The surface energy and mean nearest-neighbour distance of 12 films with (111) faces were computed with MACE, using MACE-MPA-0, and are shown in the following table.

```
crystal	crystal structure	film	surface energy (J/m²)	mean nearest-neighbour distance (Å)
TaIr3(111)	Cu3Au type	6.8 Å	2.68	2.719
Fe(111)	fcc	9.8 Å	2.39	2.442
Rh(111)	fcc	10.9 Å	1.99	2.715
CoSi2(111)	fluorite	12.4 Å	1.51	2.305
Ru3Sb(111)	Cu3Au type	9.0 Å	1.20	2.649
Th3Y(111)	Cu3Au type	8.6 Å	0.90	3.513
Cu2O(111)	Pn-3m	7.2 Å	0.79	1.859
CeSn3(111)	Cu3Au type	8.2 Å	0.67	3.198
LiAl3(111)	Cu3Au type	4.6 Å	0.65	2.817
Ag2O(111)	Pn-3m	8.3 Å	0.51	2.099
Li2O(111)	antifluorite	10.7 Å	0.43	1.994
K(111)	bcc	10.6 Å	0.08	4.579
```

Knowing the surface energy of a crystal in this table tells little about its mean nearest-neighbour distance. No crystal in the table exceeds the mean nearest-neighbour distance of K(111), which is 4.579 Å, and none falls below that of Cu2O(111), which is 1.859 Å.